**Crystals that contain silicon compared by band gap, mean nearest-neighbour distance and transverse speed of sound**

This table holds band gap, mean nearest-neighbour distance and transverse speed of sound for 19 crystals that contain silicon. The values come from LDA calculations run in the unnamed plane-wave code. Mean atomic masses are listed for reference. They follow from the formula alone.

```
crystal        structure  band gap (eV)  mean nearest-neighbour distance (Å)  mean atomic mass (u)  transverse speed of sound (km/s)
ZnFe2Co4Si        P4/nmm           0.00                                2.363                    55                              3.39
Si7Ge3SnC5            Cm           0.00                                2.008                    37                              4.26
NiRuSi2             P2_1           0.00                                2.348                    54                              3.74
MnCo2Si          Heusler           0.00                                2.385                    50                              3.90
ZnFe2Co4Si        P4/mmm           0.00                                2.375                    55                              3.43
Zn2Si       antifluorite           0.00                                2.489                    53                              2.07
Si3Ge               P2/m           0.33                                2.345                    39                              4.35
Si7Ge8Sn           F-43m           0.35                                2.393                    56                              3.55
Si7Ge3                Cm           0.43                                2.348                    41                              4.23
Ti2Pt2SiGe         P-4m2           0.87                                2.520                    98                              2.69
Mg2SiGeAs4           I-4           1.08                                2.410                    56                              2.62
Si7SnC8            F-43m           1.40                                1.889                    26                              6.52
SiSn3C4            P-43m           1.71                                2.003                    54                              4.07
Si3SnC4            P-43m           1.75                                1.925                    31                              5.77
ZrSi3O8             Cmmm           2.82                                1.800                    25                              5.80
LuNbSiGeO8         I-4m2           3.07                                1.747                    41                              3.92
SiGe3N4O2             P1           3.43                                1.721                    33                              4.02
MgSiO3               R-3           6.42                                1.800                    20                              5.86
CaSiF6             Fm-3m           7.44                                1.745                    23                              3.42
```

No crystal here exceeds the transverse speed of sound of Si7SnC8, which is 6.52 km/s, and none falls below that of Zn2Si, which is 2.07 km/s. There is a tendency for the mean atomic mass to be lower in crystals whose transverse speed of sound is higher. An exception appears with Si7Ge3 (transverse speed of sound 4.23 km/s, mean atomic mass 41 u) and CaSiF6 (transverse speed of sound 3.42 km/s, mean atomic mass 23 u): the crystal with the higher transverse speed of sound, Si7Ge3, has the higher mean atomic mass. Of the crystals in the table, 4 contain carbon. Their mean transverse speed of sound is 5.15 km/s, and that of the others is 3.80 km/s.

Band gaps calculated with LDA are usually smaller than measured ones.